Mean nearest-neighbour distance, estimated Vickers hardness and Poisson's ratio of crystals of space group Cm that contain phosphorus

We ran PET-MAD-S 1.6 calculations in UPET 0.3.1 on 7 crystals of space group Cm that contain phosphorus, and what you see in the table are the resulting mean nearest-neighbour distance, estimated Vickers hardness and Poisson's ratio. The mean atomic mass column is just worked out from the formula of each crystal. Some of these crystals exist only on paper, and calculations like these cannot tell us which of them can be made.

```
crystal        mean nearest-neighbour distance (Å)  estimated Vickers hardness (GPa)  mean atomic mass (u)  Poisson's ratio
In5SbAs3P                                    2.628                              3.75                  95.2             0.30
Ga2In2Sb2AsP                                 2.544                              4.07                  89.8             0.28
Al5Sb2P3                                     2.438                              5.71                  47.1             0.26
Al5SbAs3P                                    2.453                              5.81                  51.2             0.25
AlGaIn2P4                                    2.409                              5.84                  56.3             0.27
Ga5SbAs3P                                    2.440                              6.09                  72.6             0.23
Al3Ga3SbAs3P2                                2.425                              6.14                  58.2             0.25
```

There's a tendency here in the other direction. Where the estimated Vickers hardness is higher, the Poisson's ratio is usually lower. Against the trend, AlGaIn2P4 has a higher estimated Vickers hardness than Al5Sb2P3, 5.84 GPa against 5.71 GPa, and a Poisson's ratio that is higher, 0.27 against 0.26. For estimated Vickers hardness, the two ends are Al3Ga3SbAs3P2 at 6.14 GPa and In5SbAs3P at 3.75 GPa. For the estimated Vickers hardness, the 3 crystals that contain indium give a mean of 4.55 GPa, and all the others a mean of 5.94 GPa.